### Calculated transverse speed of sound and formation energy for crystals of space group P3m1 that contain oxygen

This table holds the transverse speed of sound and formation energy of 6 crystals of space group P3m1 that contain oxygen. The numbers come from PBE calculations run in Quantum ESPRESSO.

```
crystal      transverse speed of sound (km/s)  formation energy (eV/atom)
MgZnCdO3                                 2.46                       -1.61
LuYO3                                    2.24                       -3.55
YAlO3                                    3.11                       -2.98
MgZnO2                                   3.26                       -2.03
CaCdH2Cl2O2                              1.94                       -1.62
MgZn2CdO4                                2.56                       -1.58
```

MgZn2CdO4 has the highest formation energy in the table, with -1.58 eV/atom. LuYO3 has the lowest formation energy, with -3.55 eV/atom. Formation energy and transverse speed of sound seem unrelated in this set of crystals. Neither follows the other in a clear way.